### Crystals of space group R-3m that contain oxygen, calculated longitudinal speed of sound, elastic constant C33, elastic constant C44 and Debye temperature

In the table, 10 crystals of space group R-3m that contain oxygen are given with their longitudinal speed of sound, elastic constant C33, elastic constant C44 and Debye temperature, which were obtained from PBEsol calculations in Quantum ESPRESSO 7.5.

```
crystal    longitudinal speed of sound (km/s)  C33 (GPa)  C44 (GPa)  elastic Debye temperature (K)
ZrGeO4                                   6.93      205.1        184                          496.6
Ti2CO                                    9.15      414.5        153                          819.1
YOF                                      6.64      207.9         81                          505.5
Mg2ZnCdO4                                6.67      296.4         63                          546.1
Zn3CdO4                                  5.90      281.8         58                          436.6
CaZn3O4                                  6.40      265.7         57                          478.2
NaYO2                                    6.11      122.0         35                          494.0
LiInO2                                   5.32      144.7         33                          431.0
ScGaCu2O4                                6.45      445.2         24                          454.2
Ba2CuIO2                                 3.53       65.7         14                          188.1
```

In general, the Debye temperature is higher where the longitudinal speed of sound is higher. An exception is found for ScGaCu2O4 and NaYO2: the longitudinal speed of sound of ScGaCu2O4 is higher (6.45 km/s against 6.11 km/s), yet its Debye temperature is lower (454.2 K against 494.0 K). The highest longitudinal speed of sound in the table is found for Ti2CO (9.15 km/s), the lowest for Ba2CuIO2 (3.53 km/s).